**Mean nearest-neighbour distance and formation energy of crystals of four elements**

For 10 crystals of four elements, the table gives the mean nearest-neighbour distance and formation energy. The calculations used PBEsol as implemented in Quantum ESPRESSO.

| crystal | mean nearest-neighbour distance (Å) | formation energy (eV/atom) |
|---|---|---|
| Ba2ZrRuO6 (P4/mmm) | 2.19 | -2.634 |
| CsGeI2Br (Cm) | 2.93 | -1.097 |
| Ti2NiPtSi2 (P2_1/m) | 2.40 | -0.988 |
| Hf5AlSiC3 (R3m) | 2.38 | -0.861 |
| Zn3Cd3HgSe7 (R3m) | 2.51 | -0.524 |
| SnPb4Te3S2 (R-3m) | 3.07 | -0.405 |
| CdHgTeSe (R3m) | 2.69 | -0.302 |
| TiTa2Al8W (Imm2) | 2.69 | -0.212 |
| AlGa2InSb4 (Cm) | 2.67 | -0.089 |
| In2BAsP2 (I-4m2) | 2.33 | 0.094 |

The formation energy is highest for In2BAsP2 and lowest for Ba2ZrRuO6. The formation energy shows no clear trend with the mean nearest-neighbour distance.

These calculations do not show whether all of these crystals can be made. Some exist only on paper.